Comparing formation energy and band gap across crystals of space group C2

We use SIESTA with PBE to calculate the formation energy and band gap of 15 crystals of space group C2. The table shows the results. The column for mean atomic mass needs no calculation, since the formula alone determines it.

| crystal | mean atomic mass (u) | formation energy (eV/atom) | band gap (eV) |
|---|---|---|---|
| ZnCu4HgSi2Se8 | 75.51 | −0.290 | 0.31 |
| Zr6Hf2C3N5 | 63.15 | −1.645 | 0.00 |
| In4N3F3 | 55.83 | −0.920 | 0.00 |
| Al4N3F3 | 20.69 | −2.016 | 2.83 |
| CuAuSi4Sn4 | 84.77 | 0.192 | 0.00 |
| SiCO4 | 17.35 | −1.918 | 4.53 |
| Ga4P3F3 | 42.88 | −1.136 | 0.74 |
| YSc3AlGaN6 | 33.71 | −1.574 | 0.97 |
| Ta2NbSi3Ge3 | 84.11 | −0.336 | 0.00 |
| Ti2Cr6CN3 | 38.48 | −0.555 | 0.00 |
| Ga4N3F3 | 37.79 | −1.268 | 1.10 |
| Na4SiCS6 | 27.03 | −0.825 | 1.40 |
| CoNi3B2 | 42.77 | −0.300 | 0.00 |
| ZnSi2SnO7 | 32.02 | −2.094 | 2.75 |
| LaYTa2O8 | 59.81 | −3.311 | 3.99 |

Crystals with a larger band gap tend to have a lower formation energy. The trend breaks for Na4SiCS6 and Zr6Hf2C3N5. Although the band gap of Na4SiCS6 is larger (1.40 eV, compared with 0.00 eV for Zr6Hf2C3N5), the formation energy of Na4SiCS6 is higher (−0.825 eV/atom, compared with −1.645 eV/atom). Likewise, ZnCu4HgSi2Se8 does not follow the tendency when we compare it with In4N3F3. Its band gap is larger, 0.31 eV against 0.00 eV, but its formation energy is higher, −0.290 eV/atom against −0.920 eV/atom. The highest formation energy we find is that of CuAuSi4Sn4, 0.192 eV/atom, and the lowest formation energy is that of LaYTa2O8, −3.311 eV/atom.

Compared with measurements, band gaps from PBE usually come out smaller.